The table gives electron affinity, minimum direct gap and ionisation energy for 12 films that contain lithium, calculated with r2SCAN in GPAW. All calculations use structures relaxed with PBE.

```
crystal         crystal structure                    film  electron affinity (eV)  minimum direct gap (eV)  ionisation energy (eV)
Li2O(311)            antifluorite                  12.6 Å                    1.31                    3.322                     4.4
LiSi2N3(110)                    –  9 Å, Li at the surface                    1.56                    4.407                     5.7
Li2ICl(11-20)                R-3m                  10.0 Å                    1.81                    4.244                     6.1
Li2ZrO3(010)                 C2/c                  13.6 Å                    2.24                    3.462                     5.6
LiAgSi4N6(110)                  –  9 Å, Ag at the surface                    2.48                    3.132                     4.8
Li3P(11-20)              P6_3/mmc                   8.5 Å                    2.80                    1.276                     4.1
LiBeAs(100)                     –  9 Å, Li at the surface                    2.99                    1.738                     4.4
Li4CdP2(11-20)               R-3m                   6.6 Å                    3.21                    1.354                     4.4
LiBC(11-20)              P6_3/mmc                   5.5 Å                    3.27                    1.021                     4.3
LiCdAs(110)          half-Heusler                   8.9 Å                    3.57                    0.857                     4.4
LiGaAsI(11-20)                R3m                   8.3 Å                    3.64                    1.654                     5.3
LiGaS2(11-20)                 R3m                   9.0 Å                    3.99                    2.343                     6.2
```

Broadly, minimum direct gap rises with ionisation energy. LiGaAsI(11-20) and Li2O(311) go against this tendency. The ionisation energy of LiGaAsI(11-20) is 5.3 eV and that of Li2O(311) is 4.4 eV, but the minimum direct gap of LiGaAsI(11-20), 1.654 eV, is smaller than that of Li2O(311), 3.322 eV. The 3 crystals that contain arsenic have a mean minimum direct gap of 1.416 eV, the others one of 2.729 eV. At the ends of the minimum direct gap range stand LiCdAs(110), with 0.857 eV, and LiSi2N3(110), with 4.407 eV.